**Computed density of states near the Fermi level and distance to the site's neighbours for point defects in crystals that contain carbon**

Listed here are 14 point defects in crystals that contain carbon together with their density of states near the Fermi level and distance to the site's neighbours, which were computed with PBEsol using VASP 6.6.1.

```
crystal     crystal structure                                           defect  DOS within 0.4 eV of the Fermi level (states/eV per atom)  mean distance to neighbours (Å)
HfTa4Nb2C7                R3m                                          14.3% P                                                       0.38                           2.6098
Zr2AlC               P6_3/mmc                        P-doped, cell of 32 atoms                                                       0.42                           2.4351
Zr4CN3                  Pm-3m                                         6.25% Pb                                                       0.31                           2.4198
TaNbCN                   P3m1                                            25% P                                                       0.39                           2.3525
HfTi2CN2                 Immm  10% Bi, −0.8% biaxial strain in the (100) plane                                                       0.30                           2.3223
Hf5CN4                   R-3m                                            25% O                                                       0.31                           2.3125
HfTi3C3N                  R3m                                         8.33% Pb                                                       0.24                           2.3101
HfTiC2                   C2/m                                         12.5% Nb                                                       0.17                           2.2265
Ta3AlC2              P6_3/mmc                                            25% N                                                       0.29                           2.2054
TiC                 rock salt                        O-doped, cell of 32 atoms                                                       0.19                           2.1804
Ti4CN3                   R-3m                                          16.7% O                                                       0.41                           2.1680
Ti2CN                    R-3m                                         7.14% Mo                                                       0.31                           2.1508
Ti2GaC               P6_3/mmc                                          12.5% B                                                       0.41                           2.1415
Ti3WC4                   R-3m                                          8.33% V                                                       0.32                           2.1149
```

Among the entries, HfTa4Nb2C7 with 14.3% P has the largest distance to the site's neighbours at 2.6098 Å, while Ti3WC4 with 8.33% V has the smallest, at 2.1149 Å. The distance to the site's neighbours and the density of states near the Fermi level show no clear relation to each other in this table.